### Crystals of space group P-3m1: densities of states near the Fermi level

This entry collects densities of states near the Fermi level of 8 crystals of space group P-3m1. We calculated everything with r2SCAN, using GPAW. All geometries had been relaxed with PBEsol before this step. For the mean atomic mass, the formula is all we need, so it isn't a result of the calculations.

| crystal | mean atomic mass (u) | DOS within 0.2 eV of the Fermi level (states/eV per atom) |
|---|---|---|
| TiAl | 37.4 | 0.693 |
| Hf2TiC3 | 73.5 | 0.123 |
| SrZn2Sb2 | 92.4 | 0.016 |
| Ti2MoN3 | 39.0 | 0.492 |
| CuAuSn2 | 124.5 | 0.300 |
| V2C | 38.0 | 0.402 |
| Al2CuAu | 78.6 | 0.362 |
| Al3Pd2 | 58.8 | 0.212 |

Density of states near the Fermi level and mean atomic mass tend to move in opposite directions here: where the density of states near the Fermi level is higher, the mean atomic mass is mostly lower. Not every pair follows it. For CuAuSn2 the density of states near the Fermi level is 0.300 states/eV per atom and for Hf2TiC3 it is 0.123 states/eV per atom, but the mean atomic mass of CuAuSn2 (124.5 u) is higher than that of Hf2TiC3 (73.5 u). Likewise for Al2CuAu and Al3Pd2: with 0.362 states/eV per atom against 0.212 states/eV per atom, Al2CuAu has the higher density of states near the Fermi level, yet Al2CuAu is the one whose mean atomic mass is higher (78.6 u vs. 58.8 u). TiAl comes out with the highest density of states near the Fermi level, 0.693 states/eV per atom. The lowest density of states near the Fermi level belongs to SrZn2Sb2, at 0.016 states/eV per atom.